The following table gives calculated values of lattice parameter b, density, mean nearest-neighbour distance and lattice parameter c for 6 crystals of space group P2_12_12. All values were obtained with rigid-ion Morse in LAMMPS.

| crystal | b (Å) | density (g/cm³) | mean nearest-neighbour distance (Å) | c (Å) |
|---|---|---|---|---|
| ZrTiO4 | 5.21 | 4.9 | 1.97 | 5.644 |
| ZrSiO4 | 5.16 | 4.8 | 1.80 | 5.367 |
| ZrGeO4 | 5.15 | 5.7 | 1.90 | 5.538 |
| SnSiO4 | 5.04 | 5.8 | 1.80 | 5.342 |
| GeSnO4 | 5.03 | 6.7 | 1.90 | 5.502 |
| SiGeO4 | 4.65 | 5.1 | 1.78 | 5.277 |

A larger mean nearest-neighbour distance is, for the most part, accompanied by a larger lattice parameter c.